### Electron affinity, band gap and ionisation energy of films that contain gallium: calculated values

This table collects electron affinity, band gap and ionisation energy for 10 films that contain gallium, all obtained from HSE06@PBE calculations in GPAW. Before these calculations, all structures had been relaxed with PBEsol.

```
crystal          crystal structure    film  electron affinity (eV)  band gap (eV)  ionisation energy (eV)
Li3AlGa2O6(010)               C2/m   4.3 Å                    2.95          3.704                    6.66
GaAlN2(11-20)                  R3m   6.3 Å                    3.35          3.284                    6.63
NaLiGa2Te4(100)                I-4  10.1 Å                    3.39          2.329                    5.72
Ga3AlN4(11-20)                P3m1   7.9 Å                    3.43          3.200                    6.63
GaAgTeSe(010)                   Cc   4.3 Å                    3.45          2.864                    6.31
AlGa2In3P6(100)                 C2  18.0 Å                    3.89          1.859                    5.75
Al2GaAs3(11-20)               P3m1   8.0 Å                    3.92          1.712                    5.63
Ga2AsP(100)                  P-4m2  13.7 Å                    3.98          1.440                    5.42
Ga2InN3(110)                Cmc2_1   9.9 Å                    4.12          2.122                    6.24
GaInO3(10-11)                  R-3   8.6 Å                    5.04          2.747                    7.79
```

The band gap ranges from 1.440 eV for Ga2AsP(100) to 3.704 eV for Li3AlGa2O6(010). As a rule, the ionisation energy is higher for the crystals whose band gap is larger. One exception is GaAlN2(11-20) against GaInO3(10-11): GaAlN2(11-20) has the larger band gap (3.284 eV against 2.747 eV), yet its ionisation energy is lower (6.63 eV against 7.79 eV).